For 11 crystals that contain aluminium, the elastic constant C12, elastic constant C13 and elastic constant C11 were calculated with PBE in VASP. The results are given in the following table.

```
crystal,structure,C12 (GPa),C13 (GPa),C11 (GPa)
Al2TeC,R3m,31.2,22.27,153.47
Al4Sb2AsP,R3m,34.9,30.42,108.43
Al4As3P,R3m,43.5,35.19,133.91
Al2Ga3InP6,P3m1,44.1,36.13,142.18
Al3Sb2As,P-4m2,21.3,39.48,102.48
Al5As2PN2,R3m,83.8,57.74,114.36
ScAlCu2O4,P-3m1,74.9,94.66,214.50
AlN,wurtzite,127.8,97.55,375.23
YAl4N5,I4/m,127.4,126.12,423.12
Al2CoRu,P4/mmm,124.2,132.08,301.64
NbAl2Ru3,P-3m1,142.4,151.47,371.58
```

In general, crystals with a higher elastic constant C12 also have a higher elastic constant C11, although the relation is not strict. This does not hold for Al5As2PN2 and Al2TeC. The elastic constant C12 is 83.8 GPa for Al5As2PN2 and 31.2 GPa for Al2TeC, whereas the elastic constant C11 is 114.36 GPa for Al5As2PN2 and 153.47 GPa for Al2TeC, so that the elastic constant C11 of Al5As2PN2 is lower. The elastic constant C11 ranges from 102.48 GPa for Al3Sb2As to 423.12 GPa for YAl4N5. Separating the 4 crystals that contain arsenic from the rest gives mean elastic constants C11 of 114.80 GPa and 283.10 GPa, respectively.

The calculations say nothing about whether these crystals can be made, and some of them have so far existed only on paper.